Using VASP 6.6.1 with PBE, the volume per atom and density were calculated for 7 crystals that contain scandium. The table shows the results. Only the formula is needed for the mean atomic mass, so it does not depend on the calculations.

```
crystal,structure,volume per atom (Å³),mean atomic mass (u),density (g/cm³)
ScGa4,P4/mmm,20.5,64.77,5.2
ScSn3Se,Pm-3m,34.4,96.01,4.6
Sc3B2Br3,P-6m2,21.2,49.52,3.9
Sc3Re,Cu3Au type,20.1,80.27,6.6
MgSc2C2,P-3m1,13.5,27.65,3.4
Y2ScAu,P-3m1,28.2,104.93,6.2
ScTiSe3,Cmmm,29.2,65.95,3.8
```

Of all the crystals listed, Sc3Re has the highest density (6.6 g/cm³) and MgSc2C2 the lowest (3.4 g/cm³). In most cases, a crystal with a higher mean atomic mass also has a higher density.

The tendency does not hold for ScSn3Se and ScGa4: ScSn3Se has the higher mean atomic mass, 96.01 u against 64.77 u, but a lower density, 4.6 g/cm³ against 5.2 g/cm³. The volume per atom of ScSn3Se is 34.4 Å³, compared with 20.5 Å³ for ScGa4. That is why ScSn3Se ends up less dense even with its heavier atoms, because density is mean atomic mass divided by volume per atom. The mean atomic mass of ScGa4 (64.77 u) is close to that of ScTiSe3 (65.95 u). Their density, however, differs clearly: 5.2 g/cm³ for ScGa4, 3.8 g/cm³ for ScTiSe3.